8 films with (10-10) faces were calculated with LDA in VASP. The table gives their density of states near the Fermi level, surface energy, net spin moment per atom and work function.

```
crystal        crystal structure    film  DOS within 0.2 eV of the Fermi level (states/eV per atom)  surface energy (J/m²)  net moment per atom (μB)  work function (eV)
SmTe(10-10)            NiAs type   3.8 Å                                                       5.48                    0.7                      3.00                 3.6
TiFe2(10-10)            P6_3/mmc   7.9 Å                                                       1.44                    3.2                      0.57                 4.3
NbMnGe(10-10)              P-62m   5.5 Å                                                       0.94                    2.9                      0.39                 4.4
LiFeS2(10-10)              P-3m1  11.6 Å                                                       0.53                    0.6                      0.15                 5.0
NiPd(10-10)                 R-3m   6.1 Å                                                       1.73                    2.2                      0.53                 5.4
CoPd(10-10)                P-3m1   4.5 Å                                                       1.28                    2.1                      1.05                 5.4
MnNiS2(10-10)               R-3m   4.8 Å                                                       0.75                    0.0                      0.33                 5.4
NiPt(10-10)                 R-3m   5.4 Å                                                       1.85                    2.5                      0.52                 5.5
```

A larger net spin moment per atom tends to go with a higher density of states near the Fermi level in this set. Compare CoPd(10-10) with NiPt(10-10): net spin moment per atom 1.05 μB and 0.52 μB, density of states near the Fermi level 1.28 states/eV per atom and 1.85 states/eV per atom. Here the larger net spin moment per atom comes with the lower density of states near the Fermi level. The net spin moment per atom ranges from 0.15 μB for LiFeS2(10-10) to 3.00 μB for SmTe(10-10).